The surface energy, density of states near the Fermi level and work function of films with (111) faces

The table lists the surface energy, density of states near the Fermi level and work function of 7 films with (111) faces. All values were calculated with PBEsol in Quantum ESPRESSO.

| crystal | crystal structure | film | surface energy (J/m²) | DOS within 0.2 eV of the Fermi level (states/eV per atom) | work function (eV) |
|---|---|---|---|---|---|
| Al(111) | fcc | 9.3 Å | 1.0 | 0.485 | 4.09 |
| Mo(111) | bcc | 9.9 Å | 3.3 | 0.737 | 4.11 |
| Al3Co(111) | Cu3Au type | 8.7 Å | 1.0 | 0.556 | 4.35 |
| W(111) | Pm-3n | 6.9 Å | 3.9 | 1.007 | 4.48 |
| Fe3Ni(111) | Cu3Au type | 4.0 Å | 2.5 | 1.104 | 4.91 |
| FeNi3(111) | Cu3Au type | 8.1 Å | 2.4 | 0.818 | 5.18 |
| Co(111) | fcc | 10.0 Å | 2.5 | 1.081 | 5.20 |

Co(111) has the largest work function here, 5.20 eV. Al(111) has the smallest, 4.09 eV. Crystals with a higher density of states near the Fermi level mostly have a larger work function as well. This is a tendency, not a strict rule. Compare Mo(111) with Al3Co(111). The density of states near the Fermi level of Mo(111) is higher, 0.737 states/eV per atom against 0.556 states/eV per atom. But the work function of Mo(111) is smaller, 4.11 eV against 4.35 eV.